Density and volume per atom of crystals that contain silver

This report covers 10 crystals that contain silver. Their density and volume per atom were obtained from PBEsol calculations carried out with GPAW. The mean atomic mass is not a calculated property here. It is taken straight from the composition given by the formula.

<table>
<tr><th>crystal</th><th>structure</th><th>density (g/cm³)</th><th>volume per atom (Å³)</th><th>mean atomic mass (u)</th></tr>
<tr><td>In3Ni2Ag</td><td>Cmmm</td><td>8.61</td><td>18.3</td><td>94.95</td></tr>
<tr><td>SrAgSF</td><td>P4/nmm</td><td>5.62</td><td>18.2</td><td>61.64</td></tr>
<tr><td>Mg4AgAs3</td><td>P-6m2</td><td>4.08</td><td>21.9</td><td>53.73</td></tr>
<tr><td>InAg6Sn</td><td>P4/mmm</td><td>10.20</td><td>17.9</td><td>110.09</td></tr>
<tr><td>AlGaAg</td><td>R-3m</td><td>6.11</td><td>18.5</td><td>68.19</td></tr>
<tr><td>LiAg3</td><td>P6_3/mmc</td><td>8.55</td><td>16.0</td><td>82.64</td></tr>
<tr><td>CdAg2GeSe4</td><td>I-42m</td><td>5.79</td><td>25.7</td><td>89.58</td></tr>
<tr><td>CoAg</td><td>P3m1</td><td>10.10</td><td>13.7</td><td>83.40</td></tr>
<tr><td>Ag3Sb</td><td>P6_3/mmc</td><td>9.17</td><td>20.2</td><td>111.34</td></tr>
<tr><td>CsAgCl2</td><td>Cmcm</td><td>4.54</td><td>28.5</td><td>77.92</td></tr>
</table>

Sorted from the largest volume per atom to the smallest volume per atom, the list starts with CsAgCl2 at 28.5 Å³ and ends with CoAg at 13.7 Å³. The density and the volume per atom broadly run against each other here. Where the density is higher, the volume per atom is mostly smaller.

The tendency does not hold for Ag3Sb and SrAgSF. The density of Ag3Sb is higher, 9.17 g/cm³ compared with 5.62 g/cm³, but its volume per atom, 20.2 Å³, is larger than that of SrAgSF, 18.2 Å³. It can seem odd that Ag3Sb is denser than SrAgSF while having the larger volume per atom. The explanation is the mean atomic mass, 111.34 u for Ag3Sb against 61.64 u for SrAgSF.